**Crystals of three elements: Young's modulus and Debye temperature**

This table contains Young's modulus and Debye temperature of 19 crystals of three elements. The values come from PET-OMat-S calculations run in UPET.

\begin{tabular}{lrr}
\hline
crystal & Young's modulus (GPa) & elastic Debye temperature (K) \\
\hline
ZrMoN2 (P-3m1) & 370.82 & 636.12 \\
RuMoN2 (P6\_3/mmc) & 302.30 & 541.80 \\
Zr3WO8 (P-4m2) & 241.70 & 535.66 \\
SrSnO3 (cubic perovskite) & 216.03 & 518.96 \\
MnFeNi2 (Imm2) & 182.94 & 476.42 \\
TiNbS4 (P2\_1/c) & 116.58 & 434.26 \\
FeCo2Ni (C2/m) & 193.06 & 433.66 \\
Al3AuRu2 (P4/mmm) & 221.23 & 417.28 \\
ZrHf5N8 (R-3m) & 209.64 & 400.35 \\
Ti2InW (P4/mmm) & 176.17 & 347.70 \\
GaIn4P5 (R3m) & 83.69 & 305.97 \\
In2NiCu (C2/m) & 95.52 & 269.28 \\
Mg4Se3S (P3m1) & 42.56 & 262.28 \\
Al2TeS2 (I4\_1md) & 41.76 & 260.37 \\
Ir3Te5Se (Cm) & 107.95 & 236.10 \\
Cu5AgSn6 (R-3) & 64.10 & 215.33 \\
NiPdSn8 (C222) & 50.98 & 182.98 \\
Hg3SeS2 (I-4m2) & 43.15 & 162.83 \\
Li2TlPb (Heusler) & 37.82 & 159.87 \\
\hline
\end{tabular}

Debye temperature and Young's modulus tend to move together here. Crystals with a higher Debye temperature mostly show a higher Young's modulus. The tendency does not hold for MnFeNi2 compared with Al3AuRu2. With Debye temperature values of 476.42 K and 417.28 K, their Young's moduli are 182.94 GPa and 221.23 GPa, so the Young's modulus of MnFeNi2 is lower. A second exception is TiNbS4 against ZrHf5N8: the Debye temperature of TiNbS4 is higher (434.26 K against 400.35 K), yet its Young's modulus is lower (116.58 GPa against 209.64 GPa). ZrMoN2 has the highest Debye temperature, at 636.12 K. Li2TlPb has the lowest, at 159.87 K.